The table lists defect formation energy, maximum shift of a host atom and outward shift of the neighbours for 10 oxygen vacancies. All values were calculated at the PET-OMat-S level with UPET 0.3.1.

```
crystal,crystal structure,defect,defect formation energy (eV),max. shift of a host atom (Å),mean outward shift of neighbours (Å)
CuO,P4_2/mmc,"O vacancy, cell of 31 atoms",0.72,0.12,-0.11
MgO,rock salt,"O vacancy, cell of 53 atoms",1.60,0.01,0.00
ZrO2,P2_1/c,"O vacancy (3-fold site), cell of 23 atoms",0.92,0.16,0.02
La2O3,P-3m1,"O vacancy (6-fold site), −1% biaxial strain in the (0001) plane, cell of 29 atoms",0.52,0.07,0.07
Ga2O3,C2/m,"O vacancy (site 1 of 3), cell of 29 atoms",0.80,0.26,-0.09
Ag2O3,Fdd2,"O vacancy (2-fold site), cell of 29 atoms",0.18,0.15,-0.12
IrO2,rutile,"O vacancy, cell of 23 atoms",2.24,0.20,-0.13
SiO2,P3_121,"O vacancy, cell of 26 atoms",1.12,0.67,-0.33
HfO2,–,"O vacancy, sheet, cell of 35 atoms",1.44,0.10,0.09
ZnO,rock salt,"O vacancy, cell of 31 atoms",1.45,0.06,-0.06
```

Knowing the defect formation energy tells little about the maximum shift of a host atom here. Of all entries, the O vacancy in IrO2 has the highest defect formation energy, 2.24 eV. The O vacancy in Ag2O3 has the lowest one, 0.18 eV.

No charged defects are considered. Each energy is for atoms exchanged with the pure elements.